## Formation energy, band gap and effective electron mass of crystals that contain oxygen

The following values of formation energy, band gap and effective electron mass were obtained by calculation for 7 crystals that contain oxygen. All calculations used LDA as implemented in CP2K 2026.2.

```
crystal	structure	formation energy (eV/atom)	band gap (eV)	electron mass (mₑ)
YScP2O8	I-4m2	-3.2849	4.4	2.7
TiSiO4	F-43m	-3.0749	4.1	3.3
La2ZnSnO6	R-3	-2.7402	3.2	0.5
Mg3GeO4	Cm	-2.3185	2.0	0.4
Ga2O3	C2/m	-2.1263	2.3	0.2
Mg2SO	I-42d	-1.8911	0.9	0.3
Cs3KAg4O4	Imm2	-0.8765	1.5	0.4
```

As a tendency, the crystals whose formation energy is higher show a smaller effective electron mass. Against the tendency, Cs3KAg4O4 shows a higher formation energy than Ga2O3 (-0.8765 eV/atom against -2.1263 eV/atom) together with a larger effective electron mass (0.4 mₑ against 0.2 mₑ). Of all entries, TiSiO4 has the largest effective electron mass (3.3 mₑ) and Ga2O3 the smallest (0.2 mₑ).